For 14 point defects in crystals that contain silicon, the change in volume per atom, distance to the site's neighbours and substitution energy were calculated with r2SCAN+rVV10, using the unnamed plane-wave code, and the results are collected in the following table.

| crystal | crystal structure | defect | change in volume (%) | mean distance to neighbours (Å) | substitution energy (eV) |
|---|---|---|---|---|---|
| Si9Sn | R3m | As-doped, cell of 40 atoms | −1.53 | 2.42 | −0.235 |
| CdSiP2 | I-42d | Pd-doped, cell of 40 atoms | −1.48 | 2.38 | 0.649 |
| WSi2 | I4/mmm | Ni-doped, cell of 27 atoms | −0.56 | 2.59 | 2.096 |
| ThOs2Si2 | I4/mmm | Ru-doped, cell of 25 atoms | −0.08 | 2.39 | −0.462 |
| Si2Ge | P3m1 | As-doped, cell of 54 atoms | 0.01 | 2.44 | 0.507 |
| Si | Ia-3 | As-doped, cell of 64 atoms | 0.21 | 2.44 | 0.340 |
| SiC | P3m1 | Co-doped, cell of 40 atoms | 0.24 | 1.92 | 3.932 |
| Si5Sn | P3m1 | As-doped, cell of 24 atoms | 0.39 | 2.54 | 0.385 |
| Cr3Si | Pm-3n | Ge-doped, cell of 32 atoms | 0.55 | 2.53 | 0.931 |
| AlCo2Si2 | P-3m1 | Ga-doped, cell of 45 atoms | 0.59 | 2.58 | 0.614 |
| FeSi | CsCl type | Ni-doped, cell of 32 atoms | 0.71 | 2.38 | 0.544 |
| NiSi | P2_13 | Ge-doped, cell of 32 atoms | 0.89 | 2.45 | 0.703 |
| CdSiN2 | Pna2_1 | P-doped, cell of 32 atoms | 4.24 | 2.16 | 2.386 |
| HfNi2Si2 | I4/mmm | Bi-doped, cell of 25 atoms | 4.68 | 2.52 | 3.408 |

For this set, the distance to the site's neighbours and the change in volume per atom appear to be unrelated. The distance to the site's neighbours of As-doped Si5Sn, 2.54 Å, lies close to that of Bi-doped HfNi2Si2, 2.52 Å. The change in volume per atom, however, is 0.39 % for As-doped Si5Sn and 4.68 % for Bi-doped HfNi2Si2. The largest distance to the site's neighbours is found for Ni-doped WSi2 and the smallest for Co-doped SiC. Defect energies are given for neutral defects, with atoms exchanged with the pure elements.